I've put the bulk modulus, mean nearest-neighbour distance, formation energy and band gap of 8 crystals of space group Amm2 that contain aluminium into the table below. The figures come from PBE calculations run in the unnamed code.

| crystal | bulk modulus (GPa) | mean nearest-neighbour distance (Å) | formation energy (eV/atom) | band gap (eV) |
|---|---|---|---|---|
| Mg5Al3 | 48.31 | 3.0007 | 0.01 | 0.00 |
| Mg5ZnAl2 | 46.25 | 2.9679 | 0.00 | 0.00 |
| AlIn3Sb2P2 | 49.19 | 2.5952 | -0.17 | 0.00 |
| Al4SbAs2P | 64.06 | 2.4629 | -0.40 | 0.71 |
| Al4SbAsP2 | 67.86 | 2.4470 | -0.43 | 0.54 |
| Al4AsP3 | 78.57 | 2.3956 | -0.59 | 1.37 |
| TaAlPb2O6 | 143.73 | 2.0834 | -2.18 | 1.70 |
| NbAlPb2O6 | 146.39 | 2.0630 | -2.10 | 2.13 |

The table suggests that the band gap tends to be smaller in crystals whose mean nearest-neighbour distance is larger, at least as a rule. Al4SbAs2P goes against this: its mean nearest-neighbour distance is larger than that of Al4SbAsP2 (2.4629 Å against 2.4470 Å), yet its band gap is larger (0.71 eV against 0.54 eV).